The table below gives the net spin moments per atom of 11 crystals of three elements, calculated with HSE06 in the unnamed plane-wave code. Before these calculations, the structures had been relaxed with rVV10, which is not the method used for the values here. One column is not a result of the calculations at all: the mean atomic mass is given by the formula.

| crystal | mean atomic mass (u) | net moment per atom (μB) |
|---|---|---|
| MnGa2S4 (P-3m1) | 46 | 0.7 |
| CrPtS4 (P2/m) | 63 | 0.4 |
| TiPbCl6 (Pmma) | 58 | 0.1 |
| MnPS3 (C2/m) | 36 | 1.0 |
| VPt2S6 (C2/m) | 70 | 0.1 |
| VMoBr6 (P-31m) | 78 | 0.6 |
| TiGaCl6 (R3) | 41 | 0.1 |
| ZnCoTe2 (P-4m2) | 95 | 0.0 |
| CrCuBr4 (P2/m) | 73 | 0.5 |
| NbVS4 (P-6m2) | 45 | 0.3 |
| CdFeBr4 (C2/m) | 81 | 0.7 |

Sorting the table by mean atomic mass does not put the net spin moment per atom in any recognisable order.